Computed values of band gap and effective hole mass for crystals that contain oxygen

The table lists the band gap and effective hole mass of 6 crystals that contain oxygen, as calculated with revTPSS in VASP 6.6.1. The calculations were performed on structures previously relaxed at the PBE level.

| crystal | band gap (eV) | hole mass (mₑ) |
|---|---|---|
| La3Si2N3O4 (Immm) | 0.92 | 0.9 |
| Cu7AuO4 (C2/m) | 0.34 | 0.5 |
| MgTiO3 (C2/m) | 2.84 | 2.6 |
| KSn4P3O12 (R3c) | 3.97 | 2.2 |
| CaTi2SnO6 (P4/mmm) | 1.62 | 0.8 |
| ZrO2 (Pnma) | 4.14 | 2.0 |

The effective hole mass is mostly larger where the band gap is larger. Against this trend, the effective hole mass of ZrO2 (2.0 mₑ) is smaller than that of MgTiO3 (2.6 mₑ), even though the band gap of ZrO2 (4.14 eV) is larger than that of MgTiO3 (2.84 eV). The largest band gap in the table is found for ZrO2 (4.14 eV), the smallest for Cu7AuO4 (0.34 eV).